What follows is a table of 8 films with (100) faces that contain arsenic. For each, the electron affinity, ionisation energy and minimum direct gap come from calculations with PBEsol, carried out in GPAW.

| crystal | crystal structure | film | electron affinity (eV) | ionisation energy (eV) | minimum direct gap (eV) |
|---|---|---|---|---|---|
| Ga3As2P(100) | I-4m2 | 7.9 Å | 4.01 | 5.0 | 1.373 |
| SrZnAsF(100) | P4/nmm | 8.1 Å | 2.59 | 3.7 | 1.066 |
| Ba2CdAs2(100) | Cmc2_1 | 4.6 Å | 1.56 | 2.6 | 1.043 |
| Al2InAs3(100) | I-4m2 | 6.2 Å | 4.97 | 5.1 | 0.637 |
| MgAs2O6(100) | P4_2/mnm | 4.5 Å | 5.85 | 8.4 | 2.562 |
| AlGa2SbAs2(100) | Imm2 | 4.1 Å | 3.97 | 5.0 | 1.029 |
| Al2BAsP2(100) | I-4m2 | 3.6 Å | 3.60 | 5.0 | 1.488 |
| Ga2BSb2As(100) | Imm2 | 4.0 Å | 3.95 | 4.8 | 0.964 |

The highest ionisation energy belongs to MgAs2O6(100) (8.4 eV), while Ba2CdAs2(100) has the lowest (2.6 eV). There is a general tendency in the table for a higher ionisation energy to go along with a larger electron affinity. One exception is Al2BAsP2(100). Its ionisation energy of 5.0 eV is higher than the 4.8 eV of Ga2BSb2As(100), but its electron affinity, at 3.60 eV, is smaller than that of Ga2BSb2As(100), at 3.95 eV.